The table lists the longitudinal speed of sound, bulk modulus, elastic constant C33 and lattice parameter c of 8 crystals of space group R-3c that contain oxygen. All values were calculated with SevenNet-0 in SevenNet.

| crystal | longitudinal speed of sound (km/s) | bulk modulus (GPa) | C33 (GPa) | c (Å) |
|---|---|---|---|---|
| Ca4HfO6 | 5.39 | 86.12 | 228 | 11.49 |
| LaAlO3 | 6.30 | 172.91 | 331 | 13.18 |
| ScInO3 | 6.36 | 145.49 | 170 | 14.25 |
| LiBiO3 | 4.92 | 98.41 | 130 | 14.63 |
| TiZnO3 | 7.87 | 200.91 | 245 | 13.65 |
| AlInO3 | 6.42 | 171.55 | 255 | 13.04 |
| NbCuO3 | 6.83 | 202.45 | 229 | 14.44 |
| Tl2O3 | 3.81 | 106.63 | 120 | 15.26 |

There is a tendency for the lattice parameter c to decrease as the elastic constant C33 increases. Compare LaAlO3 and Ca4HfO6. The elastic constant C33 is 331 GPa for LaAlO3 and 228 GPa for Ca4HfO6. The lattice parameter c of LaAlO3, 13.18 Å, is nevertheless larger than that of Ca4HfO6, 11.49 Å. Of all entries, LaAlO3 has the highest elastic constant C33 (331 GPa). Tl2O3 has the lowest (120 GPa). The elastic constant C33 of Ca4HfO6 (228 GPa) is close to that of NbCuO3 (229 GPa). The lattice parameter c, however, is 11.49 Å for Ca4HfO6 and 14.44 Å for NbCuO3.